# Point defects in crystals that contain boron: density of states near the Fermi level, substitution energy, change in volume per atom and distance to the site's neighbours

The following table covers 7 point defects in crystals that contain boron and gives their density of states near the Fermi level, substitution energy, change in volume per atom and distance to the site's neighbours as calculated with r2SCAN+SOC in the unnamed plane-wave code.

```
crystal	crystal structure	defect	DOS within 0.4 eV of the Fermi level (states/eV per atom)	substitution energy (eV)	change in volume (%)	mean distance to neighbours (Å)
VMoB4	Pmmm	Nb-doped, cell of 24 atoms	0.429	0.136	2.24	2.39
YB4	P4/mbm	La-doped, cell of 40 atoms	0.115	0.360	1.37	2.85
W2B	I4/mcm	Re-doped, cell of 24 atoms	0.494	0.112	-0.41	2.75
HfB2	P6/mmm	Nb-doped, cell of 24 atoms	0.135	0.918	-0.91	2.49
NbB2	P6/mmm	V-doped, cell of 54 atoms	0.342	0.233	-0.75	2.41
VB2	P6/mmm	Hf-doped, cell of 24 atoms	0.380	-0.015	3.80	2.36
ZrB2	P6/mmm	V-doped, cell of 24 atoms	0.172	1.780	-2.74	2.48
```

In general, where the substitution energy is higher, the density of states near the Fermi level is lower. One exception is V-doped ZrB2 compared with La-doped YB4. Its substitution energy is higher (1.780 eV against 0.360 eV), while its density of states near the Fermi level is higher (0.172 states/eV per atom against 0.115 states/eV per atom).

We treat the defects as neutral and take their energies for atoms exchanged with the pure elements.